Crystals that contain silicon: band gap and effective electron mass

Below are 7 crystals that contain silicon with their band gap and effective electron mass. The values come from PBE+D3(BJ) calculations run in ABINIT 10.8.3. The mean atomic mass is given for reference. It is derived from the formula, not computed.

| crystal | structure | band gap (eV) | mean atomic mass (u) | electron mass (mₑ) |
|---|---|---|---|---|
| SiAsCl | Ima2 | 1.0 | 46.2 | 0.617 |
| SiCO4 | Cmmm | 2.0 | 17.3 | 0.543 |
| MgAl2SiO6 | P-3m1 | 1.5 | 20.2 | 0.470 |
| SiC7 | P-43m | 2.7 | 14.0 | 0.423 |
| SiC | P6_3/mmc | 1.0 | 20.0 | 0.419 |
| CdSiCS | P3m1 | 0.6 | 46.1 | 0.309 |
| SiSnS4 | P2/m | 0.5 | 45.8 | 0.294 |

SiC7 has the largest band gap in the table, 2.7 eV. The smallest band gap belongs to SiSnS4, at 0.5 eV. There is a broad trend in the table. A larger band gap tends to go with a lower mean atomic mass, though not in every case. SiAsCl and SiSnS4 go against this. Although SiAsCl has the larger band gap of the two (1.0 eV and 0.5 eV), its mean atomic mass of 46.2 u is higher than the 45.8 u of SiSnS4.

Calculated band gaps from PBE+D3(BJ) are typically below the measured ones.